Crystals that contain oxygen and their maximum atomic spin moments

The table lists the maximum atomic spin moments of 9 crystals that contain oxygen, calculated with HSEsol in the unnamed code. Prior to these calculations, all structures were relaxed with r2SCAN. The mean atomic mass listed in the table is obtained from the formula and does not depend on the calculations.

| crystal | max. spin moment of an atom (μB) | mean atomic mass (u) |
|---|---|---|
| VO2 (rutile) | 0.894 | 27.6 |
| TiFeO3 (R-3) | 3.468 | 30.3 |
| Cr2GeO4F2 (Pnma) | 2.416 | 31.0 |
| HfVO4 (Cmmm) | 0.818 | 48.9 |
| In2NiO4 (spinel) | 1.690 | 50.3 |
| Ba6Ni5O15 (R32) | 1.717 | 52.2 |
| Ba3Nb2MnO9 (P-3m1) | 4.221 | 53.1 |
| LaMnAsO (P4/nmm) | 4.119 | 71.2 |
| LaMnBiO (P4/nmm) | 4.355 | 104.7 |

With 4.355 μB, LaMnBiO has the largest maximum atomic spin moment of all entries, whereas the maximum atomic spin moment of HfVO4, 0.818 μB, is the smallest. Mean atomic mass and maximum atomic spin moment are positively correlated in this set: crystals whose mean atomic mass is higher mostly have a larger maximum atomic spin moment. Compared with TiFeO3, In2NiO4 combines a higher mean atomic mass (50.3 u versus 30.3 u) with a smaller maximum atomic spin moment (1.690 μB versus 3.468 μB), contrary to the tendency stated above.